For 10 crystals that contain sulfur, we calculated the Fermi velocity and density of states near the Fermi level with RPBE, using GPAW 26.7.0. The results are collected in the table below. The calculations start from structures that had been relaxed with PBEsol. The mean atomic mass is given for reference and follows from the formula, not from the calculations.

| crystal | structure | mean Fermi velocity (×10⁵ m/s) | mean atomic mass (u) | DOS within 0.2 eV of the Fermi level (states/eV per atom) |
|---|---|---|---|---|
| MnCoS | half-Heusler | 2.381 | 48.64 | 0.65 |
| VCuSeS | Pmm2 | 2.686 | 56.38 | 0.36 |
| CoNiS2 | P-3m1 | 3.073 | 45.44 | 0.85 |
| NiPtS2 | P-3m1 | 3.320 | 79.47 | 0.61 |
| NiPbS2 | P-3m1 | 4.436 | 82.50 | 0.56 |
| CuSbS2 | R-3m | 4.514 | 62.36 | 0.15 |
| NiGeS2 | P-3m1 | 4.567 | 48.86 | 0.63 |
| NiSnS2 | P-3m1 | 4.939 | 60.38 | 0.65 |
| AuBiS2 | P3m1 | 5.314 | 117.52 | 0.26 |
| AuSbS2 | R-3m | 6.949 | 95.71 | 0.28 |

The highest Fermi velocity in the table belongs to AuSbS2 (6.949 ×10⁵ m/s), and the lowest to MnCoS (2.381 ×10⁵ m/s). As a rule, though not without exceptions, the crystals with the higher Fermi velocities also show the higher mean atomic masses. An example that departs from the trend is NiGeS2. Its Fermi velocity of 4.567 ×10⁵ m/s lies above the 3.320 ×10⁵ m/s of NiPtS2, yet its mean atomic mass is lower: 48.86 u against 79.47 u. The Fermi velocity shows no monotonic trend through the series NiGeS2 4.567 ×10⁵ m/s, NiSnS2 4.939 ×10⁵ m/s, NiPbS2 4.436 ×10⁵ m/s, in which one element moves down its group.